The table below gives calculated values of the band gap, transverse speed of sound, density of states near the Fermi level and formation energy for 6 crystals that contain lithium. All calculations used PBE as implemented in GPAW 26.7.0. Band gaps calculated with PBE are usually smaller than measured ones.

| crystal | band gap (eV) | transverse speed of sound (km/s) | DOS within 0.2 eV of the Fermi level (states/eV per atom) | formation energy (eV/atom) |
|---|---|---|---|---|
| LiMg2Ga (Heusler) | 0.00 | 2.7 | 0.29 | -0.17 |
| LiScSn (half-Heusler) | 0.00 | 2.7 | 0.20 | -0.35 |
| LiAl3 (I4/mmm) | 0.00 | 4.0 | 0.35 | -0.09 |
| LiMg2Zn (Heusler) | 0.00 | 3.4 | 0.26 | -0.14 |
| LiPd (CsCl type) | 0.00 | 2.0 | 0.33 | -0.41 |
| Li2Ag (P6/mmm) | 0.00 | 1.8 | 0.34 | -0.18 |

LiAl3 shows the highest transverse speed of sound in the set, 4.0 km/s, and Li2Ag the lowest, 1.8 km/s. With few exceptions, the transverse speed of sound is higher where the formation energy is higher. One departure from this trend involves Li2Ag and LiScSn: although the formation energy of Li2Ag is higher (-0.18 eV/atom versus -0.35 eV/atom), its transverse speed of sound, 1.8 km/s, is lower than that of LiScSn, 2.7 km/s.